# Calculated formation energy and net spin moment per atom for a set of crystals that contain manganese

I calculated the formation energy and net spin moment per atom of 6 crystals that contain manganese with PBEsol in CP2K 2026.2. The results are in the table. Unlike the other columns, the mean atomic mass follows directly from the formula.

| crystal | formation energy (eV/atom) | mean atomic mass (u) | net moment per atom (μB) |
|---|---|---|---|
| Mn2FeCo5 (I4/mmm) | 0.0054 | 57.55 | 2.18 |
| MnZn (CsCl type) | 0.0542 | 60.16 | 1.45 |
| Mn3GaN (Pm-3m) | −0.4279 | 49.71 | 0.60 |
| Mn2PtRuP2 (Pmn2_1) | −0.4872 | 78.00 | 1.03 |
| SrMnWO6 (P312) | −2.4293 | 46.93 | 0.33 |
| BaMn2SnO6 (P4/mmm) | −1.8784 | 46.19 | 0.60 |

As a tendency, a larger net spin moment per atom goes with a higher formation energy. Mn2FeCo5 and MnZn go against this. The net spin moment per atom of Mn2FeCo5 is larger (2.18 μB against 1.45 μB), but its formation energy is lower (0.0054 eV/atom against 0.0542 eV/atom). MnZn has the highest formation energy in the table (0.0542 eV/atom). The lowest formation energy belongs to SrMnWO6 (−2.4293 eV/atom).

Calculations of this kind do not show whether all of these crystals can be made, and some of them exist only on paper.